Calculated values (GFN1-xTB, tblite 0.8.0) of the band gap and volume per atom are tabulated for 14 crystals that contain boron. The mean atomic mass requires no calculation beyond the formula.

```
crystal	structure	band gap (eV)	mean atomic mass (u)	volume per atom (Å³)
B7PN6	I-4m2	2.2	14	6.67
AlB5N6	R3	5.2	14	6.76
B8PN7	Pm	4.0	13	6.63
B4SbN3	P3m1	0.0	26	8.94
B6AsN5	R32	1.3	17	10.17
B7SbP8	P-6m2	0.0	28	16.52
B6As2PN3	P31m	0.3	24	9.49
B4P3N	Pmm2	1.9	19	10.32
B4As3N	Pmm2	1.1	35	11.21
B6P5N	P31m	2.4	19	10.78
B5As4P	R3m	1.4	38	12.84
B7As2N5	I-4m2	2.2	21	7.89
AlB3As2N6	P3m1	0.0	24	10.85
AlB5N6	Cm	3.5	14	6.77
```

A larger band gap tends to go with a lower mean atomic mass, though not in every case. An exception is B5As4P: its band gap is larger than that of AlB3As2N6 (1.4 eV against 0.0 eV), yet its mean atomic mass is higher (38 u against 24 u). An exception is also observed between B7As2N5 and B6AsN5. With band gap values of 2.2 eV and 1.3 eV, the larger band gap belongs to B7As2N5. However, the mean atomic mass of B7As2N5 (21 u) is higher than that of B6AsN5 (17 u).